### Results for crystals of space group F-43m, minimum optical phonon frequency and elastic constant C11

Below are the minimum optical phonon frequency and elastic constant C11 for 11 crystals of space group F-43m, calculated with PET-MAD-S 1.6 as implemented in UPET.

| crystal | min. optical phonon at Γ (cm⁻¹) | C11 (GPa) |
|---|---|---|
| Cu4AuSn | 34 | 155.5 |
| LiLu4AlSe8 | 52 | 82.5 |
| GaW4Te8 | 67 | 131.5 |
| Cu2AgPb | 71 | 81.2 |
| BaHfMoO6 | 77 | 390.1 |
| LiCdAuSn | 88 | 67.3 |
| KAl2Ga | 103 | 53.5 |
| CsNaGeF6 | 108 | 38.4 |
| Na2CdGe | 109 | 47.9 |
| TiAlRuW | 122 | 183.0 |
| HfTaAl4 | 122 | 281.1 |

The elastic constant C11 does not follow the minimum optical phonon frequency in any clear way in this set.